### Computed maximum shift of a host atom and outward shift of the neighbours of point defects in crystals that contain hafnium

For 17 point defects in crystals that contain hafnium, the table gives the maximum shift of a host atom and outward shift of the neighbours that UPET yields at the PET-OMat-S level.

| crystal | crystal structure | defect | max. shift of a host atom (Å) | mean outward shift of neighbours (Å) |
|---|---|---|---|---|
| ZrHfAl4C5 | R3m | Al vacancy (site 3 of 4), cell of 32 atoms | 0.132 | 0.059 |
| Hf3Si3P8 | C2 | P-on-Si antisite (4-fold site), cell of 28 atoms | 0.132 | -0.079 |
| HfTi3Si4 | Pm | Si vacancy (site 4 of 4), cell of 31 atoms | 0.114 | -0.025 |
| ZrHf3N4 | P4/mmm | Zr-on-Hf antisite (site 2 of 2), cell of 32 atoms | 0.043 | 0.040 |
| Hf2Cu | I4/mmm | Hf-on-Cu antisite, −1% biaxial strain in the (001) plane, cell of 27 atoms | 0.041 | 0.025 |
| HfTiSi3Ge | Cm | Si vacancy (next to 1 Ge, 1 Si and 4 Ti), cell of 23 atoms | 0.279 | -0.040 |
| HfTiSi2O8 | I-4m2 | Ti-on-Si antisite (site 1 of 2), cell of 36 atoms | 0.144 | 0.143 |
| Zr2HfS6 | P-3m1 | S vacancy (next to 1 Hf, 3 S and 3 Zr), cell of 35 atoms | 0.698 | -0.176 |
| Hf3TiC4 | C2/m | Hf vacancy (site 1 of 2), cell of 31 atoms | 0.113 | 0.100 |
| ZrHfN2 | P-6m2 | N vacancy, cell of 35 atoms | 0.064 | 0.022 |
| HfTiC2 | R-3m | Hf-on-Ti antisite, cell of 28 atoms | 0.045 | 0.044 |
| HfMoCN | P3m1 | C-on-N antisite, cell of 36 atoms | 0.009 | 0.003 |
| ZrHfC2 | P4/nmm | C vacancy (next to 1 Hf and 5 Zr), cell of 31 atoms | 0.087 | 0.069 |
| Ba2HfTiO6 | P4mm | O vacancy (next to 1 Ti), cell of 29 atoms | 0.394 | 0.394 |
| HfWO5 | Pmma | W vacancy, cell of 27 atoms | 0.348 | 0.134 |
| Hf2Ti3CN4 | R3m | Ti-on-Hf antisite (next to 3 C and 3 N), cell of 40 atoms | 0.051 | -0.040 |
| SrSc2HfGe2 | I4mm | Sc-on-Sr antisite, cell of 30 atoms | 0.238 | -0.182 |

We find no clear link between the outward shift of the neighbours and the maximum shift of a host atom in this set. Of all entries, the O vacancy in Ba2HfTiO6 has the largest outward shift of the neighbours, at 0.394 Å, and the Sc-on-Sr antisite in SrSc2HfGe2 has the smallest, at -0.182 Å.